**Results for crystals of two elements: refractive indices at 589 nm with excitons**

The table below lists the refractive indices at 589 nm with excitons of 11 crystals of two elements, calculated with G0W0+BSE in VASP. The geometries were taken from an earlier relaxation carried out with HSE06. Unlike the other columns, the mean atomic mass is derived from the formula alone and was not calculated.

| crystal | structure | mean atomic mass (u) | refractive index at 589 nm, with excitons |
|---|---|---|---|
| SiO2 | P6_3/mmc | 20 | 1.47 |
| MgS | zinc blende | 28 | 2.17 |
| MgS | rock salt | 28 | 2.48 |
| MgS | wurtzite | 28 | 2.14 |
| MgS | NiAs type | 28 | 2.46 |
| ZrO2 | rutile | 41 | 2.17 |
| GeC | zinc blende | 42 | 2.90 |
| ZnS | P3m1 | 49 | 2.54 |
| Ta2O5 | C2/c | 63 | 2.40 |
| GeSe2 | P4_12_12 | 77 | 2.92 |
| GeSe2 | I-42d | 77 | 2.70 |

A higher refractive index at 589 nm with excitons mostly goes together with a higher mean atomic mass in this table. The tendency does not hold for MgS (rock salt) and ZrO2: with 2.48 the refractive index at 589 nm with excitons of MgS (rock salt) is higher than the 2.17 of ZrO2, while the mean atomic mass of MgS (rock salt), 28 u, is lower than that of ZrO2, 41 u. The mean refractive index at 589 nm with excitons is 2.84 for the 3 crystals that contain germanium and 2.23 for all other crystals in the table.